Calculated maximum gap near the Fermi level and maximum atomic spin moment of point defects in crystals that contain manganese

We collect here the maximum gap near the Fermi level and maximum atomic spin moment of 9 point defects in crystals that contain manganese. Each value was computed with HSE06 using the unnamed code. The atomic positions and cell shapes had been optimised with PBEsol in advance.

```
crystal     crystal structure                                      defect  max. gap near the Fermi level (eV)  max. spin moment of an atom (μB)
Na6MnCl8                Fm-3m  Cl vacancy (6-fold site), cell of 29 atoms                               3.276                             4.487
MnBi2Se4                 C2/m  Se vacancy (site 3 of 4), cell of 27 atoms                               0.859                             4.380
CsMnSb                 P4/nmm           Mn interstitial, cell of 25 atoms                               0.280                             4.342
MnZnAl4Te8                 C2           Li interstitial, cell of 29 atoms                               1.430                             4.330
BaLa2MnS5              I4/mcm                  Lu-doped, cell of 36 atoms                               1.710                             4.194
MnNiF4                   Cmmm                Mn vacancy, cell of 23 atoms                               1.927                             4.191
V2Mn2O7                  C2/m                  Ru-doped, cell of 33 atoms                               0.421                             3.959
MgMn4O6                   P-1                  Fe-doped, cell of 33 atoms                               1.639                             3.893
Ca2Ti2MnO8               C2/m            F interstitial, cell of 27 atoms                               2.584                             2.522
```

Of the crystals listed, the Cl vacancy in Na6MnCl8 has the largest maximum atomic spin moment, at 4.487 μB. The smallest maximum atomic spin moment belongs to the F interstitial in Ca2Ti2MnO8, at 2.522 μB. The maximum atomic spin moment varies without a clear dependence on the maximum gap near the Fermi level. The 3 crystals that contain oxygen have a mean maximum atomic spin moment of 3.458 μB. The remaining crystals average 4.321 μB.